## Table of maximum atomic spin moment and maximum gap near the Fermi level for point defects in crystals that contain nitrogen

For 10 point defects in crystals that contain nitrogen, the maximum atomic spin moment and maximum gap near the Fermi level were calculated with HSE06, using VASP 6.6.1, and the results are collected in the following table. Structural relaxation was carried out beforehand, with PBEsol.

| crystal | crystal structure | defect | max. spin moment of an atom (μB) | max. gap near the Fermi level (eV) |
|---|---|---|---|---|
| Al3InAs3N | Cm | In-on-As antisite (site 1 of 2), cell of 32 atoms | 0.0 | 0.550 |
| BN | wurtzite | Hg-doped, cell of 36 atoms | 0.2 | 4.992 |
| Si5GeN8 | Pm | N vacancy (site 2 of 8), cell of 27 atoms | 0.2 | 1.861 |
| Ge2SnN4 | Imma | C-doped, cell of 28 atoms | 0.3 | 0.767 |
| GaN | wurtzite | Se-doped, cell of 36 atoms | 0.3 | 1.356 |
| CsCSN | Pnma | B-doped, cell of 32 atoms | 0.4 | 3.725 |
| AlGaInN3 | P3m1 | Ga vacancy (site 1 of 2), cell of 35 atoms | 0.5 | 0.718 |
| Al3NO3 | R-3m | N interstitial, cell of 29 atoms | 0.5 | 2.896 |
| GaAlN2 | P3m1 | Ga vacancy (site 2 of 2), cell of 31 atoms | 0.5 | 1.091 |
| Ge2SiN4 | P2_1/m | Ge vacancy (site 1 of 2), cell of 27 atoms | 0.8 | 1.969 |

Knowing the maximum atomic spin moment of a crystal in this table does not allow a reliable estimate of its maximum gap near the Fermi level. The maximum atomic spin moment ranges from 0.0 μB for the In-on-As antisite in Al3InAs3N to 0.8 μB for the Ge vacancy in Ge2SiN4.